Crystals with the zinc-blende structure: density and lattice parameter a

We calculate the density and lattice parameter a of 12 crystals with the zinc-blende structure with r2SCAN+D4 in VASP, and the following table reports the results. The calculations do not produce the mean atomic mass. We obtain it from the formula.

| crystal | mean atomic mass (u) | density (g/cm³) | a (Å) |
|---|---|---|---|
| BeO | 12.5 | 3.049 | 3.791 |
| CdTe | 120.0 | 5.725 | 6.530 |
| InSb | 118.3 | 5.642 | 6.531 |
| InP | 72.9 | 4.752 | 5.886 |
| KBr | 59.5 | 1.996 | 7.343 |
| GaSb | 95.7 | 5.581 | 6.108 |
| MgTe | 76.0 | 3.783 | 6.437 |
| CdO | 64.2 | 6.508 | 5.080 |
| MgO | 20.2 | 2.847 | 4.548 |
| MgS | 28.2 | 2.093 | 5.635 |
| GaBi | 139.4 | 7.316 | 6.325 |
| BeTe | 68.3 | 5.058 | 5.640 |

On the whole, the lattice parameter a grows with the mean atomic mass, although the trend admits exceptions. Compare GaSb with KBr. The mean atomic mass of GaSb is higher (95.7 u against 59.5 u), while its lattice parameter a is smaller (6.108 Å against 7.343 Å). Among these crystals, KBr has the largest lattice parameter a, 7.343 Å, and BeO the smallest, 3.791 Å.